This exercise uses 7 crystals that contain sodium. Their elastic constant C33, mean nearest-neighbour distance and bulk modulus come from calculations with r2SCAN in the unnamed code.

```
crystal           C33 (GPa)  mean nearest-neighbour distance (Å)  bulk modulus (GPa)
Na2TaNbO6 (R3)          221                               2.0049              131.00
KNa2AgO2 (I4mm)          69                               2.2040               42.59
Na2S (P6_3/mmc)          35                               2.8241               31.46
NaHg2 (P6/mmm)           44                               3.0391               29.46
Na2Se (P6_3/mmc)         32                               2.9448               27.51
NaMgBi (P4/nmm)          48                               3.0575               26.37
Na2Te (P6_3/mmc)         27                               3.1628               22.27
```

The elastic constant C33 ranges from 27 GPa for Na2Te to 221 GPa for Na2TaNbO6. There is a trend. A higher elastic constant C33 tends to go with a higher bulk modulus.

Compare NaMgBi and Na2S. The elastic constant C33 is higher for NaMgBi, 48 GPa against 35 GPa. Still, the bulk modulus of NaMgBi is lower, 26.37 GPa against 31.46 GPa. Going down the group in Na2S 35 GPa, Na2Se 32 GPa, Na2Te 27 GPa, the elastic constant C33 falls step by step.